### The Young's modulus, maximum zone-centre phonon frequency without LO shift and bulk modulus of crystals that contain gold

The 12 crystals that contain gold in the table below are compared by their Young's modulus, maximum zone-centre phonon frequency without LO shift and bulk modulus, which were computed with SevenNet 0.13.0 at the SevenNet-0 level.

```
crystal,Young's modulus (GPa),"max. phonon at Γ, no LO shift (cm⁻¹)",bulk modulus (GPa)
K4AgAuBiSb (Cm),16.05,169.59,14
InAuTeSe (R3m),18.73,185.65,24
InAuO3 (C2/c),83.73,538.10,68
CuAu3Sn4 (C2/m),27.56,145.88,70
Cu3AuSn4 (P2/m),46.17,206.86,81
Ba2GaAuO4 (P4/mmm),102.21,358.43,82
MgCoAu (Amm2),67.50,296.60,91
Cr2GaAuO4 (C2/m),119.48,577.55,113
ScAu7Pt (Imm2),35.66,191.06,132
NiAu2Pd3Sn2 (Pmm2),24.08,162.07,136
HfAu7Pt (Imm2),34.58,129.90,138
NiAuPd4Sn2 (Pmmm),81.35,162.66,140
```

There is a tendency in the table for a higher maximum zone-centre phonon frequency without LO shift to go together with a higher Young's modulus, even if not every crystal fits it. K4AgAuBiSb does not follow this trend, however: its maximum zone-centre phonon frequency without LO shift is higher than that of HfAu7Pt (169.59 cm⁻¹ against 129.90 cm⁻¹), yet its Young's modulus, 16.05 GPa, is lower than the 34.58 GPa of HfAu7Pt. If the table is split into the 3 crystals that contain oxygen and the others, the mean maximum zone-centre phonon frequency without LO shift is 491.36 cm⁻¹ for the first group and 183.36 cm⁻¹ for the second.